## Computed outward shift of the neighbours and maximum shift of a host atom for point defects in crystals that contain gallium

The following table holds outward shift of the neighbours and maximum shift of a host atom of 12 point defects in crystals that contain gallium, as computed with PET-MAD-S 1.6 in UPET.

```
crystal       crystal structure                                                                 defect  mean outward shift of neighbours (Å)  max. shift of a host atom (Å)
Al2Ga2AsN3                 P3m1                      Ga-on-Al antisite (4-fold site), cell of 32 atoms                                 0.051                           0.05
LiGa2Ir                 Heusler                                    Ga-on-Ir antisite, cell of 32 atoms                                 0.097                           0.10
GaCu2BSe4                   I-4                                           Ga vacancy, cell of 31 atoms                                -0.130                           0.15
AlGa3AsN3                  P3m1                                    Ga-on-As antisite, cell of 32 atoms                                -0.031                           0.16
Ti6GaPb                   P-6m2                      Pb-on-Ti antisite (site 2 of 2), cell of 24 atoms                                 0.057                           0.16
GaInN2                     P3m1                    N vacancy (next to 1 Ga and 3 In), cell of 35 atoms                                -0.079                           0.20
Al2Ga4As3P3                  Cm                   As vacancy (next to 2 Al and 2 Ga), cell of 35 atoms                                -0.123                           0.46
Ga4As3P                     R3m  P vacancy, −0.5% biaxial strain in the (0001) plane, cell of 31 atoms                                -0.099                           0.47
Al4Ga4Sb5As3                 Cm                             Ga vacancy (site 2 of 4), cell of 31 atoms                                -0.217                           0.54
LaLu2Ga4In5                Pmm2                             In vacancy (site 2 of 5), cell of 23 atoms                                -0.134                           0.59
GaAlSb2                      Pm                             Sb vacancy (site 3 of 6), cell of 23 atoms                                -0.199                           0.63
Ga3Sb2P                    P3m1                                            P vacancy, cell of 23 atoms                                -0.599                           2.30
```

The maximum shift of a host atom and the outward shift of the neighbours tend to move in opposite directions: a larger maximum shift of a host atom usually comes with a smaller outward shift of the neighbours. The N vacancy in GaInN2 and the Ga vacancy in GaCu2BSe4 do not fit the tendency. With the larger maximum shift of a host atom (0.20 Å against 0.15 Å), the N vacancy in GaInN2 still has the larger outward shift of the neighbours (-0.079 Å against -0.130 Å). Among these crystals, 3 contain antimony. Their outward shift of the neighbours averages -0.338 Å, while the rest average -0.043 Å. The outward shift of the neighbours spans from -0.599 Å for the P vacancy in Ga3Sb2P to 0.097 Å for the Ga-on-Ir antisite in LiGa2Ir.